### Crystals that contain germanium: calculated formation energy and mean nearest-neighbour distance

Here we look at 15 crystals that contain germanium. Their formation energy and mean nearest-neighbour distance, as listed below, are results of calculations with LDA, performed in VASP 6.6.1.

| crystal | formation energy (eV/atom) | mean nearest-neighbour distance (Å) |
|---|---|---|
| ZrGe3O8 (Cmmm) | -2.4372 | 1.9040 |
| ZnIn2GeO6 (P-6m2) | -1.7853 | 1.9465 |
| In2CdGeO6 (P-6m2) | -1.6295 | 1.9785 |
| ScTaGe2O6 (Fm-3m) | -2.3189 | 2.1257 |
| Ni3RuSi3Ge (Pm) | -0.5570 | 2.3035 |
| Ni2PdIrGe4 (Pm) | -0.4100 | 2.3676 |
| NiPtGe2 (Pmn2_1) | -0.4317 | 2.4053 |
| Ge2SeS3 (R-3m) | -0.2833 | 2.4245 |
| NiPdPt2Ge4 (Pm) | -0.4847 | 2.4300 |
| TaNiGe (P6_3mc) | -0.4141 | 2.4444 |
| Pt6SiGe2 (P-62m) | -0.4772 | 2.4643 |
| Sc2GeS4 (I-4m2) | -1.5076 | 2.5187 |
| Pd2GeSn (Pmn2_1) | -0.5384 | 2.5459 |
| TiNbGe2 (Amm2) | -0.4069 | 2.6759 |
| Ge2Sb2Te5 (Cm) | -0.0559 | 2.8471 |

Among these crystals, the mean nearest-neighbour distance is largest for Ge2Sb2Te5 and smallest for ZrGe3O8, with values of 2.8471 Å and 1.9040 Å respectively. In most cases, a crystal whose mean nearest-neighbour distance is larger also has a formation energy that is higher. The trend does not hold for Sc2GeS4 and Ni2PdIrGe4. Although the mean nearest-neighbour distance of Sc2GeS4 is larger (2.5187 Å compared with 2.3676 Å), its formation energy of -1.5076 eV/atom is lower than the -0.4100 eV/atom of Ni2PdIrGe4. A similar mean nearest-neighbour distance does not imply a similar formation energy, as Sc2GeS4 (2.5187 Å, -1.5076 eV/atom) and Pd2GeSn (2.5459 Å, -0.5384 eV/atom) show.

It should be kept in mind that such calculations cannot show whether every one of these crystals can be made, and some of them exist only on paper.